Calculated maximum shift of a host atom and density of states near the Fermi level for point defects in crystals that contain germanium

Calculations with GFN1-xTB in tblite supplied the maximum shift of a host atom and density of states near the Fermi level for the 6 point defects in crystals that contain germanium listed here.

```
crystal   crystal structure                                      defect  max. shift of a host atom (Å)  DOS within 0.4 eV of the Fermi level (states/eV per atom)
Si3Ge4C                P3m1  Si vacancy (site 1 of 3), cell of 31 atoms                          0.209                                                        0.2
TaSi5Ge6              P-4m2           Ta interstitial, cell of 25 atoms                          0.370                                                        0.5
Ge                    Pm-3m            O interstitial, cell of 33 atoms                          0.315                                                        0.5
Ge3C                    R3m          Ge-on-C antisite, cell of 28 atoms                          0.643                                                        0.2
Si3Ge4Sn                R3m  Ge vacancy (site 1 of 4), cell of 31 atoms                          2.316                                                        0.3
SiGe6Sn                P3m1           Ge interstitial, cell of 33 atoms                          2.031                                                        0.2
```

In this table, the density of states near the Fermi level and the maximum shift of a host atom show no clear relation to each other. Among these crystals, the Ge vacancy in Si3Ge4Sn has the largest maximum shift of a host atom, at 2.316 Å, and the Si vacancy in Si3Ge4C the smallest, at 0.209 Å.